Crystals of space group Cm: mean nearest-neighbour distance and formation energy

The table lists mean nearest-neighbour distance and formation energy for 9 crystals of space group Cm, calculated with PBEsol in the unnamed plane-wave code.

\begin{tabular}{lrr}
\hline
crystal & mean nearest-neighbour distance (Å) & formation energy (eV/atom) \\
\hline
B4As3P & 2.009 & -0.119 \\
In3Hg5O4 & 2.194 & -0.267 \\
Zr4Hf4C3N5 & 2.267 & -1.601 \\
ZnInCuSe3 & 2.427 & -0.481 \\
Ga2In4As3P3 & 2.468 & -0.231 \\
Pt2TeSe2S & 2.491 & -0.388 \\
Si3Pb2 & 2.498 & 0.368 \\
VW4Si7Ge3 & 2.576 & -0.335 \\
InCdAgSe3 & 2.589 & -0.425 \\
\hline
\end{tabular}

Across the table, mean nearest-neighbour distance and formation energy vary without a clear relation. The formation energy is highest for Si3Pb2 (0.368 eV/atom) and lowest for Zr4Hf4C3N5 (−1.601 eV/atom). These calculations do not show whether all of these crystals can be made. Some exist only on paper.